**Crystals that contain gadolinium and their calculated maximum atomic spin moments**

The following table holds calculated values. It gives the maximum atomic spin moments for 16 crystals that contain gadolinium. The calculations used PBE+U in VASP. The mean atomic mass is fixed by the composition. It was not calculated.

```
crystal        structure  max. spin moment of an atom (μB)  mean atomic mass (u)
GdAgGe2O6           C2/c                              6.84                  50.6
GdOF                Fddd                              6.84                  64.1
GdMnGe2O7           Cmme                              6.84                  42.7
Gd2Sn2O7           Fd-3m                              6.84                  60.4
Li3GdBr6            C2/c                              6.86                  65.7
GdNi4P2         P4_2/mnm                              6.88                  64.9
GdNi12B6            R-3m                              6.89                  48.8
GdB2C2            P4/mbm                              6.91                  40.6
Gd3Ge4Sn           P-62c                              6.93                 110.1
GdYNi7              R-3m                              6.93                  73.0
Li2Gd3Au7Sn2        Pnnm                              6.94                 150.1
Ca3Gd4Pt4Sn13       P4/m                              6.94                 128.0
GdGa3Ni2            Cmcm                              6.96                  80.6
Gd2Co2Ni7Sn         Cmmm                              6.97                  80.2
GdZnAs            P2_1/m                              6.97                  99.2
Gd5CuBi3           P-62m                              7.21                 164.1
```

In maximum atomic spin moment, GdYNi7 and Li2Gd3Au7Sn2 hardly differ (6.93 μB and 6.94 μB). In mean atomic mass they differ clearly (73.0 u and 150.1 u). Crystals with a larger maximum atomic spin moment mostly have a higher mean atomic mass as well. Compare GdB2C2 with GdOF. The maximum atomic spin moment is larger for GdB2C2 (6.91 μB against 6.84 μB). The mean atomic mass is lower for GdB2C2 (40.6 u against 64.1 u). This runs against the tendency. Of the crystals in the table, 4 contain oxygen. For these, the maximum atomic spin moment averages 6.84 μB. For the rest, it averages 6.95 μB.